# Crystals of space group I4/mcm: band gaps

For 11 crystals of space group I4/mcm, the table gives the band gaps as calculated with HSE06 in VASP 6.6.1. The crystal structures were relaxed beforehand with PBEsol, a different method from the one used for these values. Only the formula is needed for the mean atomic mass, so it does not depend on the calculations.

```
crystal  mean atomic mass (u)  band gap (eV)
NaGaTe2                 86.98            0.8
TiPb3O5                 83.27            2.6
NaAlTe2                 76.29            2.0
LaLuO3                  72.38            4.4
AgAuF4                  63.47            2.5
SnS2                    60.94            0.0
Ba3TiO5                 59.98            4.0
CaMoO3                  36.80            0.0
KCrF3                   29.62            1.0
CaTiO3                  27.19            3.8
MgTiO3                  24.03            3.7
```

The band gap and the mean atomic mass show no clear relation in this table. Grouping the crystals helps here: the 4 that contain titanium have a mean band gap of 3.5 eV, the rest a mean of 1.5 eV.